The formation energy, volume per atom and density shown below were not measured but calculated, with PBEsol in GPAW, for 17 crystals of space group P3m1. The mean atomic mass is listed only for comparison, since it can be found from the formula without any calculation.

<table>
<tr><th>crystal</th><th>formation energy (eV/atom)</th><th>volume per atom (Å³)</th><th>mean atomic mass (u)</th><th>density (g/cm³)</th></tr>
<tr><td>MgCo2O3</td><td>-1.26</td><td>11.306</td><td>31.7</td><td>4.7</td></tr>
<tr><td>TiVMoN3</td><td>-1.12</td><td>9.219</td><td>39.5</td><td>7.1</td></tr>
<tr><td>InCuO2</td><td>-0.87</td><td>13.638</td><td>52.6</td><td>6.4</td></tr>
<tr><td>Si5Sn3</td><td>0.14</td><td>25.034</td><td>62.1</td><td>4.1</td></tr>
<tr><td>Si5Ge4Sn3</td><td>0.11</td><td>24.262</td><td>65.6</td><td>4.5</td></tr>
<tr><td>SiSn4C3</td><td>1.03</td><td>17.188</td><td>67.4</td><td>6.5</td></tr>
<tr><td>Si5Sn6C</td><td>0.48</td><td>24.890</td><td>72.1</td><td>4.8</td></tr>
<tr><td>V2GeSn</td><td>0.31</td><td>18.744</td><td>73.3</td><td>6.5</td></tr>
<tr><td>Mn2Cd4Se3S3</td><td>-0.48</td><td>25.078</td><td>74.4</td><td>4.9</td></tr>
<tr><td>HfNb5Ge3C3</td><td>0.17</td><td>16.901</td><td>74.7</td><td>7.3</td></tr>
<tr><td>Nb3Al2W3C4</td><td>-0.30</td><td>12.712</td><td>77.7</td><td>10.1</td></tr>
<tr><td>Cd6TeSe3S2</td><td>-0.54</td><td>27.747</td><td>91.9</td><td>5.5</td></tr>
<tr><td>Cu2AuBr3</td><td>-0.18</td><td>23.868</td><td>94.0</td><td>6.5</td></tr>
<tr><td>ZrWN</td><td>-0.78</td><td>13.677</td><td>96.4</td><td>11.7</td></tr>
<tr><td>InAg4Au2Sn</td><td>0.02</td><td>18.502</td><td>132.4</td><td>11.9</td></tr>
<tr><td>In3CuAu2</td><td>0.02</td><td>20.322</td><td>133.7</td><td>10.9</td></tr>
<tr><td>InBiTe</td><td>-0.08</td><td>30.512</td><td>150.5</td><td>8.2</td></tr>
</table>

If we sort the table by density, InAg4Au2Sn comes out on top with 11.9 g/cm³, and Si5Sn3 sits at the bottom with 4.1 g/cm³. As a rule of thumb for this table, a higher mean atomic mass mostly comes with a higher density, even if not every pair of crystals follows it. An exception can be found in Mn2Cd4Se3S3 and TiVMoN3. With 74.4 u, Mn2Cd4Se3S3 has a higher mean atomic mass than TiVMoN3 with 39.5 u, yet its density (4.9 g/cm³) is lower than the density of TiVMoN3 (7.1 g/cm³). Why is Mn2Cd4Se3S3 less dense than TiVMoN3 even though its atoms are heavier? Density is the mean atomic mass divided by the volume per atom, and each atom of Mn2Cd4Se3S3 occupies 25.078 Å³, against 9.219 Å³ in TiVMoN3. The larger volume per atom accounts for the lower density. Another case worth looking at is Si5Sn6C, whose mean atomic mass of 72.1 u is higher than the 52.6 u of InCuO2, while its density of 4.8 g/cm³ is nevertheless lower than the 6.4 g/cm³ we find for InCuO2. It may seem surprising that Si5Sn6C is less dense than InCuO2 when its atoms are heavier. The reason is that its volume per atom, 24.890 Å³, is larger than that of InCuO2, 13.638 Å³. Because density is the mean atomic mass divided by this volume, the larger volume lowers the density. It can also help to split the table into groups. The 3 crystals that contain gold have a mean density of 9.8 g/cm³, while the rest have a mean of 6.6 g/cm³.